**Table of volumes per atom across crystals that contain gallium**

This memo covers 18 crystals that contain gallium. Their volumes per atom come from PBE+U calculations run in VASP and are given in the table that follows. The mean atomic mass follows from the formula, so it does not depend on the method used.

```
crystal      structure  volume per atom (Å³)  mean atomic mass (u)
ZnGaCoO4          Imma                 10.26                 36.86
GaCoO3            Cmcm                 10.49                 35.33
Ga2Ni3O6            Cm                 11.38                 37.41
Zn4CrGaO7     P6_3/mmc                 11.71                 38.09
EuGa2B2O7         Cmcm                 12.16                 35.42
MnAl3GaO7         Cmme                 12.36                 26.47
Sr2GaNiF9         P2_1                 14.01                 36.51
GdGa8Fe4        I4/mmm                 14.94                 72.19
GdGa8Cu2Rh2       Fmmm                 16.17                 80.61
CsGaFeF6          Imma                 16.48                 41.39
BaV2Ga2O7           P1                 17.47                 40.89
Gd2Ga8Rh        P4/mmm                 19.26                 88.65
GaCuS2            P3m1                 19.55                 49.35
Gd3Ga8Au2Hg       Immm                 20.09                116.00
Gd3LuMn2Ga6       C2/m                 20.15                 97.91
Eu2Y3GaCo5        Cmcm                 20.83                 85.00
Eu3GaP3           Cmce                 26.13                 88.36
Gd5Al2Ga        I4/mcm                 27.43                113.74
```

In most rows, a larger volume per atom is paired with a higher mean atomic mass. Treat this as a tendency, not a rule. MnAl3GaO7 and ZnGaCoO4 go against this tendency. The volume per atom of MnAl3GaO7 (12.36 Å³) is larger than that of ZnGaCoO4 (10.26 Å³), yet its mean atomic mass (26.47 u) is lower than the mean atomic mass of ZnGaCoO4 (36.86 u).

These results do not establish that each crystal can be made. Some of them exist only as calculated structures.